MACE calculations with MACE-MPA-0 provided the defect formation energy and outward shift of the neighbours of the 18 point defects in crystals that contain lanthanum in the table.

```
crystal       crystal structure                                                                   defect  defect formation energy (eV)  mean outward shift of neighbours (Å)
LaYTa2O8                     P2                                O vacancy (site 2 of 4), cell of 23 atoms                         6.311                                  0.11
Ba2LaTaO6                   R-3                                              O vacancy, cell of 29 atoms                         6.194                                  0.04
SrLaGaO4                   I4mm                               O vacancy (next to 2 Ga), cell of 34 atoms                         4.995                                 -0.03
LaAgO2                 P6_3/mmc                                              O vacancy, cell of 31 atoms                         4.306                                 -0.39
LaFe4P12                   Im-3                                      La-on-Fe antisite, cell of 34 atoms                         3.305                                  0.44
Sr2LaRuO6                   R-3                                              O vacancy, cell of 29 atoms                         3.255                                 -0.05
LaB6                      Pm-3m                                              B vacancy, cell of 27 atoms                         2.639                                  0.01
La3InN                    Pm-3m                                             In vacancy, cell of 39 atoms                         2.533                                  0.06
La2FeRuSi2                P-4m2                                      Fe-on-La antisite, cell of 24 atoms                         2.362                                 -0.02
La2Se2S                   P-6m2                                             Se vacancy, cell of 34 atoms                         1.816                                  0.16
LaInPt4                   F-43m                                             Pt vacancy, cell of 23 atoms                         1.710                                 -0.04
LaZnPd2                P6_3/mmc                                             Zn vacancy, cell of 31 atoms                         1.570                                  0.01
LaGa2                      Cmmm  Ga vacancy, −2.4% biaxial strain in the (11-20) plane, cell of 23 atoms                         1.547                                 -0.15
La3Pd4                      R-3                               Pd vacancy (site 1 of 3), cell of 27 atoms                         1.318                                  0.00
La2O3                    P6/mmm                                             La vacancy, cell of 29 atoms                         1.250                                  0.18
Ba2LaTaCu2O8             P4/mmm                                             Cu vacancy, cell of 27 atoms                         0.976                                  0.16
La2MnFeSi2                P-4m2                                             Mn vacancy, cell of 23 atoms                         0.753                                 -0.06
LaYO3                      C2/m                                       Y-on-La antisite, cell of 30 atoms                        -0.281                                 -0.09
```

Of the crystals listed, the La-on-Fe antisite in LaFe4P12 has the largest outward shift of the neighbours (0.44 Å) and the O vacancy in LaAgO2 the smallest (-0.39 Å). The outward shift of the neighbours does not vary in any consistent way with the defect formation energy among these crystals. The defect formation energy of the La-on-Fe antisite in LaFe4P12 (3.305 eV) is close to that of the O vacancy in Sr2LaRuO6 (3.255 eV). Their outward shift of the neighbours, however, differs clearly, at 0.44 Å and -0.05 Å. All defects are neutral, and their energies refer to atoms exchanged with the pure elements.